This table lists the elastic constant C44, elastic constant C11 and elastic constant C12 of 7 crystals that contain aluminium. We calculate all values with revPBE in the unnamed plane-wave code.

| crystal | structure | C44 (GPa) | C11 (GPa) | C12 (GPa) |
|---|---|---|---|---|
| AlRuO3 | cubic perovskite | 84 | 283 | 113.80 |
| AlBiO3 | cubic perovskite | 130 | 292 | 121.94 |
| AlAs | wurtzite | 32 | 121 | 42.31 |
| TaAlPb2O6 | Fm-3m | 105 | 244 | 122.60 |
| AlP | wurtzite | 38 | 146 | 53.37 |
| ScAlO3 | cubic perovskite | 121 | 364 | 105.34 |
| AlSbO3 | cubic perovskite | 121 | 299 | 119.72 |

A higher elastic constant C44 generally goes with a higher elastic constant C11 in this table. Compare AlBiO3 with ScAlO3: AlBiO3 has a higher elastic constant C44 (130 GPa against 121 GPa), and still its elastic constant C11 is lower (292 GPa against 364 GPa). ScAlO3 has the highest elastic constant C11 in the table, at 364 GPa, and AlAs has the lowest, at 121 GPa.